### Density, formation energy and volume per atom of selected crystals that contain nitrogen

We report the density, formation energy and volume per atom of 10 crystals that contain nitrogen. All values were obtained from LDA calculations performed with the unnamed code.

| crystal | structure | density (g/cm³) | formation energy (eV/atom) | volume per atom (Å³) |
|---|---|---|---|---|
| B5Sb3N8 | P3m1 | 4.90 | −0.03 | 11.25 |
| Hf3W3C5N | P31m | 14.59 | −0.40 | 11.01 |
| VWCN | Pmn2_1 | 11.74 | −0.81 | 9.22 |
| Ga3AlN4 | Amm2 | 5.35 | −0.94 | 11.33 |
| Al3InN4 | Pmmm | 5.66 | −1.03 | 9.24 |
| V4N3O | Pm-3m | 6.53 | −1.50 | 8.32 |
| BN | wurtzite | 3.58 | −1.54 | 5.75 |
| AlN | P4_2/mnm | 3.20 | −1.67 | 10.63 |
| AlN | zinc blende | 3.33 | −1.68 | 10.23 |
| Si2N2O | Cmc2_1 | 2.83 | −1.97 | 11.74 |

The formation energy generally follows the density, being higher in crystals whose density is higher. One departure from the trend concerns V4N3O and B5Sb3N8: the density of V4N3O is higher (6.53 g/cm³ versus 4.90 g/cm³), yet its formation energy (−1.50 eV/atom) is lower than that of B5Sb3N8 (−0.03 eV/atom). The highest formation energy in the table, −0.03 eV/atom, belongs to B5Sb3N8, and the lowest, −1.97 eV/atom, to Si2N2O.